The data cover 12 crystals of three elements. Their Debye temperature, formation energy and Poisson's ratio were computed in SevenNet 0.13.0 at the SevenNet-l3i5 level.

```
crystal    structure  elastic Debye temperature (K)  formation energy (eV/atom)  Poisson's ratio
MgSnO3           R32                            531                     −2.0625           0.2868
In2Ni3Bi2       C2/m                            197                     −0.0738           0.3723
MgZnF4        I4_1md                            475                     −2.9633           0.3100
Tl3BiSe3         R3m                             70                     −0.3646           0.3573
ZrMoS8          P422                            322                     −0.5117           0.2861
Hf5SiN8         R-3m                            376                     −1.4629           0.3527
TaNbP2          Pmma                            286                     −0.6176           0.3854
Co3Ni3Pt2       P4mm                            392                     −0.0911           0.3291
ZrHf3O8         P2_1                            478                     −3.4941           0.3078
Na2AlIn        F-43m                            186                     −0.0310           0.3672
La9Pd2Pt4         P1                             90                     −0.8920           0.4439
ZrHfN           Cmmm                            317                     −1.2658           0.3535
```

The largest value of the formation energy is −0.0310 eV/atom, for Na2AlIn. The smallest is −3.4941 eV/atom, for ZrHf3O8. In most cases, the crystal with the higher formation energy has the lower Debye temperature. Some pairs break this pattern.

Co3Ni3Pt2 and La9Pd2Pt4 form an exception. The formation energy of Co3Ni3Pt2 is −0.0911 eV/atom, against −0.8920 eV/atom for La9Pd2Pt4. The Debye temperature of Co3Ni3Pt2 is 392 K, which is higher than the 90 K of La9Pd2Pt4. Among the crystals, 3 contain hafnium. Their mean formation energy is −2.0743 eV/atom, against −0.8453 eV/atom for the rest.